# Results for crystals that contain oxygen: elastic constant C13 and bulk modulus

The table lists the elastic constant C13 and bulk modulus of 10 crystals that contain oxygen, calculated with MACE-MPA-0 in MACE.

```
crystal    structure  C13 (GPa)  bulk modulus (GPa)
YTaSiGeO8      I-4m2        119              179.22
ZnCuO2          P3m1         97              126.52
Zn2CuO3       P6_3mc         95              126.55
YCuO2           R-3m         88              118.83
HfHgCO          P3m1         87              118.33
Mg2TiSnO6         R3         83              153.27
BaSrRuO4        I4mm         78              103.22
HfSnO3           R3m         78              124.98
MgHg3S2O2       P3m1         56               56.58
BaHfSO2       P4/mmm         38               98.50
```

No crystal in the table exceeds the bulk modulus of YTaSiGeO8 (179.22 GPa), and none falls below that of MgHg3S2O2 (56.58 GPa). On the whole, the bulk modulus rises with the elastic constant C13, though not in every case.

A counterexample is ZnCuO2, whose elastic constant C13 of 97 GPa is higher than the 83 GPa of Mg2TiSnO6, while its bulk modulus, 126.52 GPa, is lower than the 153.27 GPa found for Mg2TiSnO6. A further exception is HfHgCO. Its elastic constant C13 of 87 GPa is higher than that of HfSnO3 (78 GPa), yet its bulk modulus of 118.33 GPa is lower than the 124.98 GPa of HfSnO3.